Calculations with VASP at the TASK level yielded the minimum direct gaps reported below for 10 crystals that contain hafnium. Structural relaxation preceded these calculations and was done with r2SCAN. The mean atomic mass requires no calculation, as it is fixed by the chemical formula.

| crystal | minimum direct gap (eV) | mean atomic mass (u) |
|---|---|---|
| ZrHf2GeO8 (C2/m) | 3.836 | 54.1 |
| HfO2 (Pca2_1) | 5.945 | 70.2 |
| HfZnF6 (R-3) | 8.482 | 44.7 |
| HfO2 (I4_1/amd) | 6.181 | 70.2 |
| MgHfO3 (R-3) | 6.599 | 50.2 |
| HfTiSi2S8 (I-4m2) | 1.446 | 44.9 |
| HfS2 (Fd-3m) | 1.516 | 80.9 |
| HfZnO3 (R-3) | 5.834 | 58.4 |
| HfZnGa2N4 (I-42m) | 3.745 | 54.9 |
| HfO2 (P2_1/c) | 5.509 | 70.2 |

The data do not reveal a clear dependence of the mean atomic mass on the minimum direct gap.